Results for point defects in crystals that contain niobium: density of states near the Fermi level and change in volume per atom

We calculate the density of states near the Fermi level and change in volume per atom of 7 point defects in crystals that contain niobium with LDA, using VASP 6.6.1, and collect the results in the table below.

\begin{tabular}{lrrrr}
\hline
crystal & crystal structure & defect & DOS within 0.4 eV of the Fermi level (states/eV per atom) & change in volume (\%) \\
\hline
TaNbC2 & P-6m2 & Cl-doped, cell of 32 atoms & 0.38 & 3.36 \\
Nb & bcc & 3.12\% Mn & 1.21 & -1.26 \\
Ti3NbN4 & R-3m & Hf-doped, cell of 32 atoms & 0.39 & 0.57 \\
NbSiC2 & P6\_3mc & Ga-doped, cell of 32 atoms & 0.35 & -0.83 \\
TiNbCN & P3m1 & Mo-doped, cell of 36 atoms & 0.35 & 0.07 \\
TaNb3Co8 & P-4m2 & Hf-doped, cell of 24 atoms & 1.39 & 0.64 \\
NbRu3 & Cu3Au type & 16.7\% Co & 1.07 & -2.86 \\
\hline
\end{tabular}

The change in volume per atom is largest for Cl-doped TaNbC2, at 3.36 %, and smallest for NbRu3 with 16.7% Co, at −2.86 %. In this table the change in volume per atom and the density of states near the Fermi level show no clear relation.